### Computed mean nearest-neighbour distance, density and formation energy of selected crystals of four elements

The calculations used PBE as implemented in CP2K. They were carried out for 12 crystals of four elements. The table gives the resulting mean nearest-neighbour distance, density and formation energy. The column of mean atomic mass was not calculated. It is derived from each formula.

| crystal | structure | mean nearest-neighbour distance (Å) | density (g/cm³) | mean atomic mass (u) | formation energy (eV/atom) |
|---|---|---|---|---|---|
| Al9CuAgIr | P4mm | 2.75 | 5.4 | 50.54 | -0.1363 |
| Ga2InBP4 | P3m1 | 2.26 | 4.0 | 48.62 | -0.1389 |
| AlCuIrRu | P4mm | 2.56 | 11.8 | 95.95 | -0.1704 |
| TaNb3Sb2As2 | Pmm2 | 2.70 | 8.9 | 106.63 | -0.3100 |
| ScTaZnPt | P4mm | 2.80 | 11.6 | 121.59 | -0.4511 |
| Ti2SnPbSe6 | P4/mmm | 2.71 | 5.9 | 89.55 | -0.5423 |
| Ti2Ni2SiGe | Pmn2_1 | 2.42 | 6.4 | 52.31 | -0.7500 |
| Hf3Nb3Al2C4 | P3m1 | 2.33 | 8.9 | 76.35 | -0.7692 |
| Ti2NbSiC2 | P-6m2 | 2.24 | 5.4 | 40.12 | -0.7956 |
| Sc2B2S5O | C2 | 1.81 | 2.7 | 28.78 | -1.3751 |
| Sc3BiSe2O4 | Amm2 | 2.31 | 5.7 | 56.58 | -2.3648 |
| SrCaTi2O6 | Imm2 | 2.03 | 4.4 | 31.94 | -3.1423 |

The formation energy ranges from -3.1423 eV/atom for SrCaTi2O6 to -0.1363 eV/atom for Al9CuAgIr. Crystals with a larger mean nearest-neighbour distance mostly have a higher formation energy as well.

An exception appears with Ti2SnPbSe6 and Ga2InBP4. With 2.71 Å, Ti2SnPbSe6 has the larger mean nearest-neighbour distance, while Ga2InBP4 has 2.26 Å. The formation energy of Ti2SnPbSe6, -0.5423 eV/atom, is lower than the -0.1389 eV/atom of Ga2InBP4. A further exception involves ScTaZnPt and AlCuIrRu. The mean nearest-neighbour distance is 2.80 Å for ScTaZnPt and 2.56 Å for AlCuIrRu. So ScTaZnPt has the larger mean nearest-neighbour distance. Its formation energy of -0.4511 eV/atom is nevertheless lower than the -0.1704 eV/atom of AlCuIrRu. Taken together, the 3 crystals that contain oxygen average -2.2941 eV/atom in formation energy. The remaining crystals average -0.4515 eV/atom.

Whether all of these crystals can be made is not settled by calculations of this kind. Some are known only on paper.